### Crystals that contain hafnium, calculated formation energy, density and volume per atom

The formation energy, density and volume per atom of 12 crystals that contain hafnium were calculated with PBE, using VASP, and are given in the table. The mean atomic mass column comes from the formula, not from the calculations.

```
crystal      structure  formation energy (eV/atom)  mean atomic mass (u)  density (g/cm³)  volume per atom (Å³)
HfSnTe2Se2          C2                     -0.4496                118.39             5.12                38.396
Zr3Hf2Se10      I4/mmm                     -0.9919                 94.69             6.62                23.764
Hf2CrN3         I4/mmm                     -1.3407                 75.17            11.32                11.027
Hf3SnO8           Amm2                     -3.0037                 65.18             9.46                11.440
LiHf2GaO6       P4/mmm                     -2.2543                 52.96             6.47                13.602
Hf3Ge            Pm-3n                     -0.2243                152.03            12.53                20.150
Hf2SiGeSe2       P-4m2                     -0.9563                102.61             9.13                18.662
HfWSiC            Pmmm                      0.3582                100.61            11.54                14.481
Ba2Hf2N3Cl3      P-4m2                     -1.3650                 78.00             6.06                21.380
Zr3Hf2TaN6        P3m1                     -1.6042                 74.64            10.58                11.719
Hf2Ti2C3N          R3m                     -1.1467                 62.84             9.28                11.243
Zr3HfGe2C2        Cmm2                     -0.1418                 77.68             6.11                21.118
```

Crystals with a higher formation energy mostly have a higher mean atomic mass, with some exceptions. Compare Zr3HfGe2C2 and Hf2SiGeSe2. Zr3HfGe2C2 has a higher formation energy (-0.1418 eV/atom vs -0.9563 eV/atom), but its mean atomic mass is lower: 77.68 u vs 102.61 u. HfWSiC has the highest formation energy at 0.3582 eV/atom. Hf3SnO8 has the lowest formation energy at -3.0037 eV/atom. Formation energy averages -0.3101 eV/atom over the 3 crystals that contain carbon and -1.3544 eV/atom over the remaining ones.

These calculations do not show whether all of these crystals can be made. Some exist only on paper.